**Results for crystals of four elements: formation energy, static permittivity and refractive index**

This section reports calculated values of the formation energy, static permittivity and refractive index for 9 crystals of four elements. All calculations were carried out in the unnamed plane-wave code at the r2SCAN+D3(BJ) level.

```
crystal,structure,formation energy (eV/atom),static relative permittivity,long-wavelength refractive index
Zn2Ge2AsP3,C2,-0.262,12.60,3.3
MgGeAsP,I2_12_12_1,-0.369,11.19,3.0
Zn2AlAgSe4,I-42m,-0.761,9.01,2.5
AlGaAg2O4,R-3m,-1.818,10.32,2.3
BaYSe2F,P4/mmm,-2.895,26.04,2.2
Mg2AlAgS4,I-42m,-1.343,6.77,2.1
CaBiAsO6,P312,-1.718,11.14,2.0
Ba2YSbO6,Fm-3m,-3.017,20.87,2.0
CaMgSn2O6,R3,-2.447,10.10,1.9
```

Among the entries, Zn2Ge2AsP3 has the highest formation energy, at -0.262 eV/atom, and Ba2YSbO6 has the lowest formation energy, at -3.017 eV/atom. Ordering the crystals by refractive index shows that the formation energy mostly follows. Those with a higher refractive index usually have a higher formation energy.

The trend does not hold for all pairs. The refractive index of BaYSe2F is higher than that of CaBiAsO6 (2.2 against 2.0), but its formation energy is lower (-2.895 eV/atom against -1.718 eV/atom). A comparison of group means shows that the 3 crystals that contain arsenic average -0.783 eV/atom in formation energy, and the others -2.047 eV/atom.